# Table of effective electron mass and effective hole mass for sheets that contain gallium

This table lists the effective electron mass and effective hole mass of 7 sheets that contain gallium. All values were calculated with PBEsol in FLEUR. We did not relax the structures with the same method. That step was done with r2SCAN.

```json
[
  {"crystal": "Ga2TeSe", "electron mass (mₑ)": 0.15, "hole mass (mₑ)": 0.2},
  {"crystal": "GaInSeS", "electron mass (mₑ)": 0.20, "hole mass (mₑ)": 0.3},
  {"crystal": "GaN", "electron mass (mₑ)": 0.24, "hole mass (mₑ)": 1.2},
  {"crystal": "GaInTe2", "electron mass (mₑ)": 0.12, "hole mass (mₑ)": 2.7},
  {"crystal": "GaSe", "electron mass (mₑ)": 0.15, "hole mass (mₑ)": 2.7},
  {"crystal": "GaInS2", "electron mass (mₑ)": 0.21, "hole mass (mₑ)": 3.2},
  {"crystal": "GaInSe2", "electron mass (mₑ)": 0.15, "hole mass (mₑ)": 3.3}
]
```

Of all crystals here, GaInSe2 has the largest effective hole mass: 3.3 mₑ. Ga2TeSe has the smallest effective hole mass: 0.2 mₑ. The effective hole mass and the effective electron mass do not follow each other in any clear way in this set.